**Density of states near the Fermi level, mean nearest-neighbour distance and work function of films with (110) faces**

Below are the density of states near the Fermi level, mean nearest-neighbour distance and work function of 10 films with (110) faces. None of these values is measured: each was calculated with PBEsol, using VASP.

```
crystal	crystal structure	film	DOS within 0.2 eV of the Fermi level (states/eV per atom)	mean nearest-neighbour distance (Å)	work function (eV)
PtRh(110)	P4/mmm	5.8 Å	1.806	2.669	5.5
IrRu(110)	P4/mmm	9.5 Å	1.189	2.620	5.3
VWSi4(110)	C2/m	5.9 Å	0.645	2.487	4.9
AlFe2Ni3(110)	–	10 Å, Al at the surface	0.694	2.453	4.6
FeNi2SiGe2(110)	–	8 Å, Fe at the surface	0.607	2.325	4.6
Ni4W(110)	I4/m	12.0 Å	0.987	2.470	4.6
Au2PdSn3(110)	–	15 Å, Pd at the surface	0.465	2.827	4.3
Al(110)	fcc	14.2 Å	0.431	2.802	4.1
TiTa2W2C5(110)	I4/mmm	8.8 Å	0.450	2.086	3.9
LiIn4Au(110)	–	9 Å, Li at the surface	0.496	2.860	3.7
```

If the crystals are compared in pairs, the one with the higher density of states near the Fermi level usually also has the larger work function. Compare Ni4W(110) with VWSi4(110): Ni4W(110) has the higher density of states near the Fermi level (0.987 states/eV per atom against 0.645 states/eV per atom) but the smaller work function (4.6 eV against 4.9 eV). The same is true of LiIn4Au(110) and Al(110). With a density of states near the Fermi level of 0.496 states/eV per atom, LiIn4Au(110) sits above Al(110) at 0.431 states/eV per atom, yet the work function of LiIn4Au(110) (3.7 eV) is smaller than that of Al(110) (4.1 eV). The highest density of states near the Fermi level here is that of PtRh(110), 1.806 states/eV per atom, and the lowest is found for Al(110), 0.431 states/eV per atom.